For 12 crystals that contain carbon we calculated shear modulus, mean nearest-neighbour distance and density of states near the Fermi level with PBE, using CP2K, and collected the results in the table.

```
crystal  structure  shear modulus (GPa)  mean nearest-neighbour distance (Å)  DOS within 0.2 eV of the Fermi level (states/eV per atom)
Li2PtC2      P-3m1                 29.7                                1.831                                                      0.025
GeSn2C       P-4m2                 37.9                                2.399                                                      0.153
Ge3C        P6_3mc                 49.9                                2.145                                                      0.147
Ge3C           R3m                 52.6                                2.154                                                      0.131
Ge3C        Pmn2_1                 68.7                                2.054                                                      0.070
ZrTiC2      P4/mmm                164.3                                2.269                                                      0.157
Ti4C3N       Pm-3m                194.4                                2.156                                                      0.224
SiC      rock salt                201.5                                2.026                                                      0.150
ZrTaC2      P4/mmm                205.7                                2.281                                                      0.284
TaMoC2      P4/mmm                205.9                                2.205                                                      0.465
HfTaC2      P4/mmm                216.3                                2.259                                                      0.265
TiTaC2      P4/mmm                219.5                                2.199                                                      0.300
```

Crystals with a higher shear modulus mostly have a higher density of states near the Fermi level as well. Compare Ge3C (Pmn2_1) with GeSn2C. With 68.7 GPa, Ge3C (Pmn2_1) has a higher shear modulus than GeSn2C (37.9 GPa), and still its density of states near the Fermi level of 0.070 states/eV per atom is lower than that of GeSn2C, which is 0.153 states/eV per atom. SiC and ZrTiC2 also go against the tendency. The shear modulus of SiC is higher, at 201.5 GPa compared with 164.3 GPa for ZrTiC2, but its density of states near the Fermi level is lower, with 0.150 states/eV per atom against 0.157 states/eV per atom.